Calculated mean nearest-neighbour distance and density for crystals that contain nitrogen

Below you'll find the mean nearest-neighbour distance and density of 9 crystals that contain nitrogen. Everything was calculated in UPET 0.3.1 at the PET-OMAD-S level. The mean atomic mass follows directly from the chemical formula, so no calculation was needed for it. One caveat: whether all of these crystals can be made is not something this kind of calculation shows, and some exist only on paper.

```
crystal    structure  mean nearest-neighbour distance (Å)  density (g/cm³)  mean atomic mass (u)
Si5SnN8          I-4                                 1.76              4.2                  26.5
CaGaN         P4/nmm                                 2.03              4.4                  41.3
Ti2N        I4_1/amd                                 2.03              4.9                  36.6
Sc2TiAgN4      P-6m2                                 2.04              4.9                  37.7
TaN            P-62m                                 2.08             14.4                  97.5
NbWCN          P-6m2                                 2.08             10.4                  75.7
AlIn3PN3        P3m1                                 2.11              5.7                  55.6
ZrWN          P4/nmm                                 2.22             11.5                  96.4
TaNbCN          P31m                                 2.23             11.4                  75.0
```

There's a general trend here: the larger the mean nearest-neighbour distance, the higher the density, more or less. It doesn't hold for TaNbCN compared with TaN. Its mean nearest-neighbour distance is larger (2.23 Å against 2.08 Å), yet its density, at 11.4 g/cm³, is lower than that of TaN, at 14.4 g/cm³.